Maximum gap near the Fermi level and defect formation energy across point defects in crystals that contain oxygen

Take 15 point defects in crystals that contain oxygen. Their maximum gap near the Fermi level and defect formation energy were worked out with PBEsol in Quantum ESPRESSO 7.5, and that is what the table shows.

```
crystal    crystal structure                                               defect  max. gap near the Fermi level (eV)  defect formation energy (eV)
LiTaO3                   R3c                  Li-on-Ta antisite, cell of 40 atoms                                3.56                         13.83
Al2CuO4                 Imma    Cu-on-Al antisite (6-fold site), cell of 28 atoms                                1.79                          6.76
TiSi3O8                 Cmmm            O vacancy (site 1 of 3), cell of 23 atoms                                1.12                          5.84
MgZn3O4                I-42m           Zn vacancy (site 2 of 2), cell of 31 atoms                                1.30                          5.68
LaYHf2O7                Imma            O vacancy (site 3 of 4), cell of 43 atoms                                2.31                          5.65
MgZnO2                  P3m1  O vacancy (next to 3 Mg and 1 Zn), cell of 35 atoms                                1.68                          5.34
Y2HfSiO7                  Cm                    Hf interstitial, cell of 34 atoms                                3.76                          4.30
LiSiBO4                  I-4                   B-on-Si antisite, cell of 35 atoms                                6.22                          4.16
LiAlO2              P4_12_12                  Al-on-Li antisite, cell of 32 atoms                                3.23                          3.81
VGaHg4O8                F222           Hg vacancy (site 2 of 2), cell of 27 atoms                                0.79                          3.10
W3MoO12                   P4            O vacancy (site 5 of 6), cell of 31 atoms                                0.84                          2.93
Ta2O5                   Cmmm                    Ta interstitial, cell of 29 atoms                                1.88                          2.58
Sc2AlInO6                 R3                     H interstitial, cell of 41 atoms                                3.38                          2.15
ZnCdSn2O6                 R3                  Zn-on-Cd antisite, cell of 40 atoms                                1.20                         -0.33
AlGaIn2O6              P-6m2                  Al-on-In antisite, cell of 40 atoms                                1.68                         -2.96
```

Of all the crystals here, the defect formation energy is highest for the Li-on-Ta antisite in LiTaO3 (13.83 eV) and lowest for the Al-on-In antisite in AlGaIn2O6 (-2.96 eV). If you try to line up the maximum gaps near the Fermi level against the defect formation energies, no clear pattern comes out for these crystals. Averaged over the 3 crystals that contain lithium, the defect formation energy is 7.27 eV. For the remaining ones it is 3.42 eV. The defects here are neutral, and their energies are for atoms exchanged with the pure elements.